Calculated formation energy, mean nearest-neighbour distance and maximum zone-centre phonon frequency without LO shift for crystals that contain arsenic

Calculations with PET-OMAD-S in UPET gave formation energy, mean nearest-neighbour distance and maximum zone-centre phonon frequency without LO shift for 11 crystals that contain arsenic, as tabulated below. The mean atomic mass needs no calculation. It is fixed by the formula.

\begin{tabular}{lrrrrr}
\hline
crystal & structure & formation energy (eV/atom) & mean nearest-neighbour distance (Å) & max. phonon at Γ, no LO shift (cm⁻¹) & mean atomic mass (u) \\
\hline
Ga4Sb3As & Amm2 & -0.1527 & 2.5557 & 229.3 & 89.89 \\
Ga7As3N4 & R3m & -0.1500 & 2.0599 & 607.6 & 54.92 \\
GaIn4SbAs4 & I-4m2 & -0.1698 & 2.6147 & 231.5 & 95.05 \\
K2GeAs2 & Ibam & -0.3841 & 2.8246 & 264.5 & 60.13 \\
Al2B3AsN4 & Cm & -0.6902 & 1.6667 & 1004.5 & 21.73 \\
In3B3Sb5As & P3m1 & 0.2853 & 2.4741 & 612.1 & 88.38 \\
Ga7As3P4 & Cm & -0.3594 & 2.3734 & 363.0 & 59.77 \\
TlAsI4 & Cmmm & -0.4005 & 2.9255 & 171.1 & 131.15 \\
In4AsP3 & I-42m & -0.2002 & 2.5567 & 327.5 & 78.39 \\
Al3AsP2 & Pmn2\_1 & -0.5197 & 2.3803 & 446.3 & 36.30 \\
CuGe2As3 & Cc & -0.0169 & 2.3654 & 270.8 & 72.26 \\
\hline
\end{tabular}

The table shows a tendency for mean nearest-neighbour distance to be smaller where maximum zone-centre phonon frequency without LO shift is higher. The tendency does not hold for In3B3Sb5As and CuGe2As3. With maximum zone-centre phonon frequency without LO shift values of 612.1 cm⁻¹ and 270.8 cm⁻¹, the mean nearest-neighbour distance of In3B3Sb5As is larger: 2.4741 Å against 2.3654 Å. The largest mean nearest-neighbour distance in the table belongs to TlAsI4 at 2.9255 Å, the smallest to Al2B3AsN4 at 1.6667 Å.